## Table of mean nearest-neighbour distance, Young's modulus and transverse speed of sound: crystals of three elements

The mean nearest-neighbour distance, Young's modulus and transverse speed of sound of 16 crystals of three elements were computed in UPET at the PET-OMat-S level and are listed here.

```
crystal    structure  mean nearest-neighbour distance (Å)  Young's modulus (GPa)  transverse speed of sound (km/s)
Sr2SbCl         P3m1                                3.079                  19.62                              1.46
Ti2MnIr       P4/mmm                                2.606                 253.36                              3.11
ZrTi2N3         Cmcm                                2.136                 342.57                              4.74
Al3Sb2P         Imm2                                2.494                  83.26                              3.00
ZrWN2            P-6                                2.114                 366.21                              3.70
Hf3Ga3Mo2   P6_3/mcm                                2.710                 181.34                              2.53
Pt8SeS7           P1                                2.341                 130.97                              2.12
HfNb5B4         P4/m                                2.235                 373.21                              4.18
SiGe3C           R3m                                2.182                 129.43                              3.35
MgMnTe2        P-4m2                                2.767                  30.69                              1.64
Si2GeC         P-4m2                                2.083                 135.01                              3.69
TaMnFe          Amm2                                2.469                 212.13                              2.53
InPtSn         P-4m2                                2.802                  69.00                              1.56
VSiGe           F222                                2.521                 272.10                              4.31
Al3As2P        I-4m2                                2.439                 104.60                              3.62
AlCuAg2           Cm                                2.633                  86.87                              1.98
```

At 3.079 Å, the mean nearest-neighbour distance of Sr2SbCl is the largest in the set, and at 2.083 Å, that of Si2GeC is the smallest. Where the transverse speed of sound is higher, the mean nearest-neighbour distance is usually smaller. VSiGe and SiGe3C run against this tendency: VSiGe has the higher transverse speed of sound (4.31 km/s against 3.35 km/s), yet its mean nearest-neighbour distance is larger, 2.521 Å against 2.182 Å.